**Calculated lattice parameter a, lattice parameter b and longitudinal speed of sound of crystals of space group Immm that contain carbon**

The following table gathers calculated values of the lattice parameter a, lattice parameter b and longitudinal speed of sound for 11 crystals of space group Immm that contain carbon. All of them come from PET-OMAD-S calculations carried out in UPET.

| crystal | a (Å) | b (Å) | longitudinal speed of sound (km/s) |
|---|---|---|---|
| HfTa6C7 | 3.16 | 4.46 | 5.935 |
| Ta3NbSiC3 | 4.62 | 4.66 | 5.889 |
| NbV3SiC3 | 4.43 | 4.53 | 7.856 |
| Ta2NbC3 | 3.14 | 4.44 | 6.328 |
| TiNb2C3 | 3.11 | 4.40 | 8.137 |
| Ta6VC7 | 3.11 | 4.41 | 6.169 |
| Nb3V2CN4 | 3.01 | 4.26 | 7.856 |
| KC | 4.70 | 5.99 | 4.101 |
| Ti2VC3 | 2.99 | 4.23 | 9.225 |
| ZrTa6C7 | 3.16 | 4.47 | 6.109 |
| Zr3CN2 | 3.25 | 4.59 | 7.697 |

The lattice parameter b and the longitudinal speed of sound broadly run against each other: where the lattice parameter b is larger, the longitudinal speed of sound is usually lower. Compare NbV3SiC3 with Ta6VC7. Although NbV3SiC3 has the larger lattice parameter b (4.53 Å versus 4.41 Å), its longitudinal speed of sound of 7.856 km/s is higher than that of Ta6VC7, which is 6.169 km/s. If we separate out the 4 crystals that contain vanadium, their mean longitudinal speed of sound comes to 7.776 km/s, while the rest average 6.314 km/s. Of the crystals in the table, Ti2VC3 has the highest longitudinal speed of sound, at 9.225 km/s, and KC the lowest, at 4.101 km/s. Calculations of this kind do not tell us whether all of these crystals can be made, and some of them exist only on paper.